Crystals of space group Cmmm that contain oxygen: band gap and density

The following table gathers 6 crystals of space group Cmmm that contain oxygen. For each of them, the band gap and density were obtained by calculation with r2SCAN in the unnamed code.

```
crystal	band gap (eV)	density (g/cm³)
Si3SnO8	4.35	5.206
SnSiO4	3.02	5.923
TiSi3O8	2.23	4.269
Ti3SnO8	2.18	4.988
Ti3SiO8	1.97	4.267
V2O5	0.07	3.819
```

Of all the crystals in the table, SnSiO4 has the highest density, 5.923 g/cm³, and V2O5 the lowest, 3.819 g/cm³. As a broad tendency, the crystals with the larger band gap are also those with the higher density, but the tendency admits exceptions.

Si3SnO8 is an exception: its band gap is larger than that of SnSiO4 (4.35 eV against 3.02 eV), yet its density is lower, 5.206 g/cm³ against 5.923 g/cm³. If we separate the 3 crystals that contain tin from the rest, the mean density is 5.372 g/cm³ in the first group and 4.118 g/cm³ in the second.